### Minimum direct gaps of crystals that contain aluminium

Consider the 9 crystals that contain aluminium in the table below, whose minimum direct gaps have been obtained from r2SCAN+rVV10 calculations run in the unnamed code. We start from structures that had already been relaxed with rVV10. The mean atomic mass in the table is not a result of the calculations but follows directly from the formula.

```
crystal,structure,minimum direct gap (eV),mean atomic mass (u)
AlB3N4,R3m,0.64,14
AlBAs2,Amm2,0.99,47
AlBP2,Amm2,1.09,25
AlBN2,Cm,1.62,16
AlB2N3,Amm2,2.91,15
AlBN2,Amm2,3.06,16
AlB2N3,C2/m,3.29,15
AlB3N4,Imm2,3.48,14
AlCl3,R-3,6.00,33
```

The minimum direct gap is largest for AlCl3, at 6.00 eV, and smallest for AlB3N4 (R3m), at 0.64 eV. No clear connection between the minimum direct gap and the mean atomic mass can be read from these values. The series AlBN2 (Amm2) 3.06 eV, AlBP2 1.09 eV, AlBAs2 0.99 eV replaces a single element by the next one down its group, and each step lowers the minimum direct gap.